# Crystals that contain cadmium and their volume per atom, density and formation energy

The table below lists the volume per atom, density and formation energy of 11 crystals that contain cadmium, calculated with PET-OMAD-S in UPET. From the formula alone follows the mean atomic mass, so this column is not a calculated result.

```
crystal     structure  volume per atom (Å³)  mean atomic mass (u)  density (g/cm³)  formation energy (eV/atom)
MgCdTe2         I-42d                 33.77                  98.0              4.8                       -0.60
Cd4TeSe3           Cm                 29.61                 101.8              5.7                       -0.51
Na2Cd3Se4       P-43m                 27.76                  77.7              4.6                       -0.67
Cd2PCl            R3m                 27.27                  72.8              4.4                       -0.33
CsCd4P3          R-3m                 25.28                  84.4              5.5                       -0.19
CdHgAs2P2          C2                 23.35                  87.5              6.2                        0.01
Cd5HgSe6        P-3m1                 22.41                 103.0              7.6                       -0.40
Cd2AuSn         F-43m                 21.12                 135.1             10.6                        0.01
ZrCd3          I4/mmm                 20.44                 107.1              8.7                       -0.10
Cd3Au      Cu3Au type                 19.06                 133.6             11.6                       -0.12
ZnCdPt2        P4/mmm                 15.28                 142.0             15.4                       -0.45
```

Where the volume per atom is larger, the density is in most cases lower. One case against the tendency: MgCdTe2, with a larger volume per atom than Cd2PCl (33.77 Å³ against 27.27 Å³), has a density of 4.8 g/cm³, which is higher than the 4.4 g/cm³ of Cd2PCl. The higher density of MgCdTe2 comes from the mean atomic mass, 98.0 u compared with 72.8 u for Cd2PCl. This outweighs its larger volume per atom. At 33.77 Å³, the volume per atom of MgCdTe2 is the largest in the table, while ZnCdPt2 has the smallest, 15.28 Å³.